Table of volume per atom, shear modulus and minimum optical phonon frequency for crystals of space group Pmm2

The table lists 18 crystals of space group Pmm2. For each one it gives the volume per atom, shear modulus and minimum optical phonon frequency. All values were calculated with SevenNet-0 in SevenNet 0.13.0.

```
crystal      volume per atom (Å³)  shear modulus (GPa)  min. optical phonon at Γ (cm⁻¹)
ZnHg2PbTe4                   37.3                    7                             17.1
NiIrSi2                      12.8                   57                            109.9
CoNi2Cu                      11.1                   59                            109.9
Al5BAs6                      21.8                   34                             63.8
Fe2Co2Ni3Pt                  11.7                   49                             78.3
Al6CoNi3Rh2                  12.6                   34                             91.2
Hf3NbO8                      11.2                   44                             66.4
NaLiTa2O6                    12.7                   72                             69.3
NiCu5AgPt                    12.9                   42                             81.4
Fe3Co4Pd4Pt                  13.2                   49                             54.7
K2In2TeSO2                   27.5                    6                             12.0
HfMoN2                       10.9                  112                            105.6
Al6Ni3Rh2Ru                  12.9                   39                             90.9
MgZn2Se3                     24.7                   20                             41.2
Mg2Hg2Te3Se                  33.9                   11                             24.8
Sr2ZrSnO6                    14.4                   68                             42.6
TaNbP2                       16.1                   70                             63.4
ZnCdHg2Te4                   34.8                   11                             23.4
```

Crystals with a larger volume per atom tend to have a lower minimum optical phonon frequency. Compare NiIrSi2 (volume per atom 12.8 Å³, minimum optical phonon frequency 109.9 cm⁻¹) with Hf3NbO8 (volume per atom 11.2 Å³, minimum optical phonon frequency 66.4 cm⁻¹). NiIrSi2 has the larger volume per atom, yet the higher minimum optical phonon frequency.

Al6Ni3Rh2Ru and NaLiTa2O6 are also an exception. Al6Ni3Rh2Ru has the larger volume per atom (12.9 Å³ against 12.7 Å³). But its minimum optical phonon frequency is higher: 90.9 cm⁻¹ against 69.3 cm⁻¹. The volume per atom of NiIrSi2 is 12.8 Å³. That of NaLiTa2O6 is 12.7 Å³, almost the same. Still, their minimum optical phonon frequency values differ clearly: 109.9 cm⁻¹ and 69.3 cm⁻¹.